Maximum atomic spin moment, Fermi velocity and mean nearest-neighbour distance of crystals that contain manganese

Below are the maximum atomic spin moment, Fermi velocity and mean nearest-neighbour distance for 8 crystals that contain manganese. I computed every value with PBE in GPAW 26.7.0.

```
crystal                max. spin moment of an atom (μB)  mean Fermi velocity (×10⁵ m/s)  mean nearest-neighbour distance (Å)
MnGaNiSn (F-43m)                                    3.4                           4.084                                 2.76
MnFe2 (CdI2 type)                                   2.1                           2.800                                 2.43
MnFePdPt (Pmmm)                                     3.6                           3.082                                 2.70
MnCoNiPd (Pmmm)                                     3.3                           2.598                                 2.61
MnCoTe (half-Heusler)                               3.4                           4.309                                 2.54
MnCdNiAg (P4mm)                                     3.7                           4.020                                 2.72
MnCoNiGe (F-43m)                                    3.2                           2.879                                 2.51
MnCoCuPb (F-43m)                                    3.4                           3.419                                 2.70
```

Of all rows, MnCdNiAg shows the largest maximum atomic spin moment, at 3.7 μB. The smallest maximum atomic spin moment belongs to MnFe2, at 2.1 μB. Crystals with a larger mean nearest-neighbour distance mostly have a larger maximum atomic spin moment as well, though not in every case. Compare MnGaNiSn and MnFePdPt. The mean nearest-neighbour distance of MnGaNiSn is larger (2.76 Å against 2.70 Å), and still its maximum atomic spin moment is smaller (3.4 μB against 3.6 μB).